Below are calculated values of the cohesive energy and band gap for 6 crystals that contain fluorine. The method is LDA, and the program is the unnamed code. The mean atomic mass depends only on the formula, not on the calculations.

| crystal | structure | cohesive energy (eV/atom) | band gap (eV) | mean atomic mass (u) |
|---|---|---|---|---|
| HgF | I4/mmm | 2.64 | 1.3 | 109.8 |
| Hg3S2F2 | I2_13 | 2.87 | 2.0 | 100.6 |
| SiF4 | I-43m | 5.76 | 7.7 | 20.8 |
| BaF2 | Pnma | 5.99 | 7.0 | 58.4 |
| BaScO2F | P4/mmm | 7.04 | 3.1 | 46.7 |
| ScOF | P2_1/c | 7.57 | 4.5 | 26.7 |

Most crystals with a higher mean atomic mass have a smaller band gap. The rule is not strict. Compare BaF2 with BaScO2F. The mean atomic mass is higher for BaF2 (58.4 u) than for BaScO2F (46.7 u). Still, the band gap of BaF2 is larger, at 7.0 eV against 3.1 eV. The band gap of SiF4 is 7.7 eV, the largest in the table. The band gap of HgF is 1.3 eV, the smallest. With LDA, band gaps usually come out smaller than in measurement.